# Results for crystals of space group F-43m: density of states near the Fermi level and Fermi velocity

The density of states near the Fermi level and Fermi velocity shown here for 10 crystals of space group F-43m come from PW91 calculations run in FLEUR. Relaxation of the structures had been done with PBEsol in advance. Unlike the other columns, the mean atomic mass comes directly from the formula.

\begin{tabular}{lrrr}
\hline
crystal & DOS within 0.2 eV of the Fermi level (states/eV per atom) & mean atomic mass (u) & mean Fermi velocity (×10⁵ m/s) \\
\hline
AlCu2Ag & 0.3 & 65.5 & 12.4 \\
Co2NiSn & 1.5 & 73.8 & 1.8 \\
NiCu2Sn & 0.4 & 76.1 & 8.7 \\
GaCu2Ag & 0.3 & 76.2 & 12.1 \\
InCu2Ag & 0.3 & 87.4 & 12.9 \\
MnAlAgPt & 0.5 & 96.2 & 6.3 \\
NiAg2Sn & 0.4 & 98.3 & 8.0 \\
MnGaAgPt & 0.5 & 106.9 & 6.4 \\
TaRuWMo & 0.8 & 140.5 & 4.0 \\
NiAu2Sn & 0.5 & 142.8 & 6.5 \\
\hline
\end{tabular}

Fermi velocity ranges from 1.8 ×10⁵ m/s for Co2NiSn to 12.9 ×10⁵ m/s for InCu2Ag. Crystals with a higher Fermi velocity mostly have a lower density of states near the Fermi level. The series AlCu2Ag 12.4 ×10⁵ m/s, GaCu2Ag 12.1 ×10⁵ m/s, InCu2Ag 12.9 ×10⁵ m/s changes one element down a group, yet the Fermi velocity does not move steadily either way.